# A table of crystals of space group I4mm and their Poisson's ratio, elastic constant C13 and maximum zone-centre phonon frequency without LO shift

Here we look at 9 crystals of space group I4mm. For each one, the table gives the Poisson's ratio, elastic constant C13 and maximum zone-centre phonon frequency without LO shift, calculated with PET-MAD-S 1.6 using UPET.

| crystal | Poisson's ratio | C13 (GPa) | max. phonon at Γ, no LO shift (cm⁻¹) |
|---|---|---|---|
| ZrHf2Nb2N5 | 0.3040 | 99.0 | 568.9 |
| AlGaInSb3 | 0.2893 | 23.3 | 266.9 |
| AlGaInAs3 | 0.2735 | 33.2 | 303.8 |
| AlGaInN3 | 0.2719 | 116.3 | 698.3 |
| AlGaInP3 | 0.2641 | 36.3 | 387.2 |
| Zr2Nb3C2N3 | 0.2622 | 99.2 | 603.9 |
| AlWBi | 0.2252 | 69.8 | 306.0 |
| NbW2Si5Ge | 0.1650 | 90.6 | 430.2 |
| W2MoSi5Ge | 0.1621 | 89.3 | 439.8 |

As a general tendency, the maximum zone-centre phonon frequency without LO shift is higher where the elastic constant C13 is higher. Here is one case that does not fit: the elastic constant C13 is 69.8 GPa for AlWBi and 36.3 GPa for AlGaInP3, while the maximum zone-centre phonon frequency without LO shift is 306.0 cm⁻¹ for AlWBi and 387.2 cm⁻¹ for AlGaInP3, so AlWBi has the lower maximum zone-centre phonon frequency without LO shift of the two. Of all the crystals in the table, AlGaInN3 has the highest maximum zone-centre phonon frequency without LO shift, 698.3 cm⁻¹, and AlGaInSb3 has the lowest, 266.9 cm⁻¹. The crystals that contain nitrogen, 3 in all, have a mean maximum zone-centre phonon frequency without LO shift of 623.7 cm⁻¹, while the other crystals have a mean of 355.6 cm⁻¹.